For this exercise we calculated the lattice parameter a and transverse speed of sound of 6 crystals with the half-Heusler structure with SevenNet-0+D3(BJ), using SevenNet 0.13.0, and collected the results in the table.

| crystal | a (Å) | transverse speed of sound (km/s) |
|---|---|---|
| TiPdGe | 5.887 | 1.18 |
| HfPdGe | 6.067 | 1.31 |
| ZrPdGe | 6.106 | 1.51 |
| TiNiSn | 5.873 | 1.98 |
| TiNiGe | 5.616 | 2.26 |
| TiNiSi | 5.514 | 2.84 |

Compare the lattice parameter a with the transverse speed of sound: where the first is larger, the second is usually lower. A counterexample is found in ZrPdGe and TiPdGe: 6.106 Å against 5.887 Å in lattice parameter a, so ZrPdGe has the larger lattice parameter a, but 1.51 km/s against 1.18 km/s in transverse speed of sound, so its transverse speed of sound is higher.